Below are calculated values of maximum shift of a host atom and outward shift of the neighbours for 7 point defects in crystals that contain cobalt. All calculations used MACE-MPA-0+D3(BJ) in MACE.

| crystal | crystal structure | defect | max. shift of a host atom (Å) | mean outward shift of neighbours (Å) |
|---|---|---|---|---|
| KCoO2 | I-42d | O vacancy, cell of 31 atoms | 0.47 | 0.25 |
| Hf2CoAuSn2 | R3m | Hf vacancy (10-fold site), cell of 23 atoms | 0.23 | -0.06 |
| CoAs3 | Im-3 | As vacancy, cell of 31 atoms | 0.26 | 0.10 |
| ZrCoBi | half-Heusler | Bi-on-Co antisite, cell of 24 atoms | 0.29 | 0.25 |
| Co3IrSi4 | R3 | Ir vacancy, cell of 31 atoms | 0.22 | -0.10 |
| NaCoO2 | R-3m | Na vacancy, cell of 27 atoms | 0.10 | 0.03 |
| Co4Si3Ge | R3 | Ge vacancy, cell of 31 atoms | 0.13 | -0.05 |

Crystals with a larger maximum shift of a host atom mostly have a larger outward shift of the neighbours as well. The tendency does not hold for the Hf vacancy in Hf2CoAuSn2 and the Na vacancy in NaCoO2. Although the Hf vacancy in Hf2CoAuSn2 has the larger maximum shift of a host atom, 0.23 Å against 0.10 Å, its outward shift of the neighbours of -0.06 Å is smaller than the 0.03 Å of the Na vacancy in NaCoO2.